**The formation energy and band gap of crystals that contain oxygen**

The table below gives the formation energy and band gap of 19 crystals that contain oxygen, calculated with r2SCAN+D3(BJ) in VASP. Unlike the other values, the mean atomic mass is fixed by the formula and was not calculated.

| crystal | structure | formation energy (eV/atom) | band gap (eV) | mean atomic mass (u) |
|---|---|---|---|---|
| SiO2 | P3_121 | -3.08 | 6.68 | 20.03 |
| K3NaTeSeO6 | P3 | -1.68 | 4.34 | 36.90 |
| Si3GeC2O4 | C2 | -1.52 | 2.92 | 24.49 |
| AlGa2InO6 | Cm | -2.26 | 2.88 | 37.72 |
| H8C13O | P2/c | -0.09 | 2.71 | 8.19 |
| AgCNO | Cm | -0.27 | 2.61 | 37.47 |
| MgZnO2 | P3m1 | -2.32 | 2.34 | 30.42 |
| GaInO3 | P6_3/mmc | -2.04 | 2.23 | 46.51 |
| SeO2 | Aea2 | -0.59 | 1.58 | 36.99 |
| H5SeC9ClO | P-1 | -0.12 | 1.28 | 14.33 |
| Au2SO4 | Fddd | -0.71 | 1.27 | 70.00 |
| NbI2O | C2 | -1.65 | 1.08 | 90.68 |
| VMoO5 | P4/n | -2.34 | 0.66 | 32.41 |
| Bi4Te3O3 | R3m | -0.56 | 0.64 | 126.67 |
| BaHg2SnO5 | P3m1 | -1.05 | 0.00 | 81.91 |
| MoO2 | Fd-3m | -1.69 | 0.00 | 42.65 |
| GaCuO2 | I4mm | -0.96 | 0.00 | 41.32 |
| ScAgO2 | P4/mmm | -1.84 | 0.00 | 46.21 |
| HgO | rock salt | -0.28 | 0.00 | 108.29 |

There is a general tendency for a higher mean atomic mass to be accompanied by a smaller band gap. One departure from the tendency involves AlGa2InO6 and H5SeC9ClO. Although AlGa2InO6 has the higher mean atomic mass of the two, at 37.72 u against 14.33 u, its band gap of 2.88 eV is larger than the 1.28 eV of H5SeC9ClO. K3NaTeSeO6 and SeO2 have nearly the same mean atomic mass (36.90 u and 36.99 u) but clearly different band gaps (4.34 eV and 1.58 eV).